**Results for crystals of four elements: Young's modulus, bulk modulus, volume per atom and density**

Using UPET 0.3.1 with PET-MAD-S 1.6+D3(BJ), I calculated the Young's modulus, bulk modulus, volume per atom and density of 18 crystals of four elements, as listed below.

```json
[
  {"crystal": "GeSnSe2S2 (C2/m)", "Young's modulus (GPa)": 52, "bulk modulus (GPa)": 38.37, "volume per atom (Å³)": 23.228, "density (g/cm³)": 4.9},
  {"crystal": "ScAg2SbS4 (P2/m)", "Young's modulus (GPa)": 55, "bulk modulus (GPa)": 72.30, "volume per atom (Å³)": 20.002, "density (g/cm³)": 5.3},
  {"crystal": "Al3Ga2In5As10 (Pm)", "Young's modulus (GPa)": 82, "bulk modulus (GPa)": 63.05, "volume per atom (Å³)": 25.157, "density (g/cm³)": 5.1},
  {"crystal": "Mg3Cd3Te5S (P31m)", "Young's modulus (GPa)": 38, "bulk modulus (GPa)": 41.70, "volume per atom (Å³)": 31.786, "density (g/cm³)": 4.7},
  {"crystal": "BiSbN2F2 (C2/c)", "Young's modulus (GPa)": 102, "bulk modulus (GPa)": 73.55, "volume per atom (Å³)": 14.539, "density (g/cm³)": 7.6},
  {"crystal": "Mg2CdHgI8 (Pm)", "Young's modulus (GPa)": 15, "bulk modulus (GPa)": 12.61, "volume per atom (Å³)": 40.138, "density (g/cm³)": 4.7},
  {"crystal": "WMoTe2Se2 (Pmn2_1)", "Young's modulus (GPa)": 62, "bulk modulus (GPa)": 40.07, "volume per atom (Å³)": 23.279, "density (g/cm³)": 8.2},
  {"crystal": "BiAsN2F2 (C2/c)", "Young's modulus (GPa)": 67, "bulk modulus (GPa)": 43.47, "volume per atom (Å³)": 15.169, "density (g/cm³)": 6.4},
  {"crystal": "Zn4Hg4Te5S3 (P3m1)", "Young's modulus (GPa)": 48, "bulk modulus (GPa)": 50.63, "volume per atom (Å³)": 27.804, "density (g/cm³)": 6.7},
  {"crystal": "V2MoSiO10 (P-4)", "Young's modulus (GPa)": 91, "bulk modulus (GPa)": 41.94, "volume per atom (Å³)": 12.147, "density (g/cm³)": 3.8},
  {"crystal": "In8Te3Se3S2 (Pm)", "Young's modulus (GPa)": 37, "bulk modulus (GPa)": 27.63, "volume per atom (Å³)": 30.766, "density (g/cm³)": 5.4},
  {"crystal": "BeCdSeS (R3m)", "Young's modulus (GPa)": 76, "bulk modulus (GPa)": 65.88, "volume per atom (Å³)": 20.698, "density (g/cm³)": 4.7},
  {"crystal": "HfTiBrCl7 (P1)", "Young's modulus (GPa)": 18, "bulk modulus (GPa)": 12.23, "volume per atom (Å³)": 26.735, "density (g/cm³)": 3.4},
  {"crystal": "Zn2BeHg2Te5 (R3m)", "Young's modulus (GPa)": 52, "bulk modulus (GPa)": 46.66, "volume per atom (Å³)": 29.468, "density (g/cm³)": 6.6},
  {"crystal": "YScInN3 (Pmmm)", "Young's modulus (GPa)": 285, "bulk modulus (GPa)": 184.35, "volume per atom (Å³)": 12.778, "density (g/cm³)": 6.3},
  {"crystal": "Zn2GeSnS6 (R3)", "Young's modulus (GPa)": 76, "bulk modulus (GPa)": 91.05, "volume per atom (Å³)": 18.839, "density (g/cm³)": 4.5},
  {"crystal": "YScInN3 (Imm2)", "Young's modulus (GPa)": 278, "bulk modulus (GPa)": 184.67, "volume per atom (Å³)": 12.750, "density (g/cm³)": 6.3},
  {"crystal": "SiGe2Pb3C6 (P31m)", "Young's modulus (GPa)": 203, "bulk modulus (GPa)": 125.30, "volume per atom (Å³)": 14.695, "density (g/cm³)": 8.2}
]
```

Crystals with a higher bulk modulus mostly had a higher Young's modulus as well. ScAg2SbS4 and V2MoSiO10 did not fit this. The bulk modulus of ScAg2SbS4 was higher (72.30 GPa against 41.94 GPa), but its Young's modulus was lower, 55 GPa against 91 GPa. Another exception was Zn4Hg4Te5S3. Its bulk modulus of 50.63 GPa was higher than the 40.07 GPa of WMoTe2Se2, but its Young's modulus, 48 GPa, was lower than the 62 GPa of WMoTe2Se2. For the 3 crystals that contain scandium, the bulk modulus averaged 147.11 GPa, compared with 51.61 GPa for the remaining ones. Some of these crystals exist only on paper, and calculations like these did not tell whether all of them can be made.